This table holds calculated transverse speed of sound and elastic constant C44 for 16 crystals that contain tellurium. I ran the calculations in VASP at the PBEsol level.

```json
[
  {"crystal": "Zn3TeS2", "structure": "I-4m2", "transverse speed of sound (km/s)": 2.44, "C44 (GPa)": 37.82},
  {"crystal": "Cu3SbTe4", "structure": "P-43m", "transverse speed of sound (km/s)": 1.75, "C44 (GPa)": 23.23},
  {"crystal": "Al2Te3", "structure": "R-3c", "transverse speed of sound (km/s)": 2.19, "C44 (GPa)": 22.49},
  {"crystal": "AlCd2AuTe4", "structure": "I-42m", "transverse speed of sound (km/s)": 1.63, "C44 (GPa)": 22.40},
  {"crystal": "KScTe2", "structure": "R-3m", "transverse speed of sound (km/s)": 2.11, "C44 (GPa)": 21.75},
  {"crystal": "Cd4TeS3", "structure": "P-4m2", "transverse speed of sound (km/s)": 1.75, "C44 (GPa)": 21.58},
  {"crystal": "CdHg4Te5", "structure": "I-4m2", "transverse speed of sound (km/s)": 1.38, "C44 (GPa)": 20.34},
  {"crystal": "MgCd2Te3", "structure": "I-4m2", "transverse speed of sound (km/s)": 1.60, "C44 (GPa)": 18.28},
  {"crystal": "Mg2AlAgTe4", "structure": "I-42m", "transverse speed of sound (km/s)": 1.73, "C44 (GPa)": 18.01},
  {"crystal": "Mg3Hg2Te5", "structure": "I-4m2", "transverse speed of sound (km/s)": 1.52, "C44 (GPa)": 17.35},
  {"crystal": "LiIn3Sb2Te2", "structure": "P-4m2", "transverse speed of sound (km/s)": 1.66, "C44 (GPa)": 16.36},
  {"crystal": "LiInTe2", "structure": "I-42d", "transverse speed of sound (km/s)": 1.46, "C44 (GPa)": 14.91},
  {"crystal": "NaAlCd2Te4", "structure": "I-42m", "transverse speed of sound (km/s)": 1.42, "C44 (GPa)": 13.58},
  {"crystal": "HgCdTe2", "structure": "R3m", "transverse speed of sound (km/s)": 1.43, "C44 (GPa)": 12.19},
  {"crystal": "Hg6Te3Se2S", "structure": "P3m1", "transverse speed of sound (km/s)": 1.33, "C44 (GPa)": 12.08},
  {"crystal": "Tl2TeS4", "structure": "I4/m", "transverse speed of sound (km/s)": 1.31, "C44 (GPa)": 3.91}
]
```

Crystals with a higher elastic constant C44 mostly have a higher transverse speed of sound as well. One deviation concerns CdHg4Te5 and LiIn3Sb2Te2: with 20.34 GPa against 16.36 GPa, CdHg4Te5 has the higher elastic constant C44, yet its transverse speed of sound, 1.38 km/s, is lower than the 1.66 km/s of LiIn3Sb2Te2. I find another exception in AlCd2AuTe4 versus Cd4TeS3. The elastic constant C44 is higher for AlCd2AuTe4, 22.40 GPa against 21.58 GPa, but the transverse speed of sound of AlCd2AuTe4 (1.63 km/s) is lower than that of Cd4TeS3 (1.75 km/s). The crystals Al2Te3 and AlCd2AuTe4 have nearly the same elastic constant C44 (22.49 GPa and 22.40 GPa), but their transverse speed of sound differs clearly: 2.19 km/s against 1.63 km/s. The transverse speed of sound ranges from 1.31 km/s for Tl2TeS4 to 2.44 km/s for Zn3TeS2. I split the table into the 4 crystals that contain mercury and the others. The mean transverse speed of sound is 1.42 km/s for the first group and 1.75 km/s for the second.